We computed band gaps with PBE+D3 in GPAW 26.7.0 for 9 crystals that contain silicon, and the table gives the results. Before these calculations, the crystal structures were relaxed with a different method, PBE+D3(BJ). Unlike the other columns, the mean atomic mass needs no calculation, since the formula fixes it.

```json
[
  {"crystal": "Hg2SiO4", "structure": "Fddd", "band gap (eV)": 1.5, "mean atomic mass (u)": 70.5},
  {"crystal": "AgSiF6", "structure": "P-1", "band gap (eV)": 0.0, "mean atomic mass (u)": 31.2},
  {"crystal": "ZnSiN2", "structure": "P-6m2", "band gap (eV)": 0.0, "mean atomic mass (u)": 30.4},
  {"crystal": "ZnSiN2", "structure": "R3m", "band gap (eV)": 0.7, "mean atomic mass (u)": 30.4},
  {"crystal": "SiP", "structure": "Cmc2_1", "band gap (eV)": 1.0, "mean atomic mass (u)": 29.5},
  {"crystal": "MgZn2Si3N6", "structure": "Cm", "band gap (eV)": 1.0, "mean atomic mass (u)": 26.9},
  {"crystal": "Si4SnC7", "structure": "P-6", "band gap (eV)": 0.2, "mean atomic mass (u)": 26.3},
  {"crystal": "Mg2ZnSi3N6", "structure": "Cm", "band gap (eV)": 1.4, "mean atomic mass (u)": 23.5},
  {"crystal": "Si4GeC7", "structure": "P-6", "band gap (eV)": 0.3, "mean atomic mass (u)": 22.4}
]
```

The mean atomic mass and the band gap appear to vary independently across this table.

With PBE+D3, calculated band gaps usually come out below the measured ones.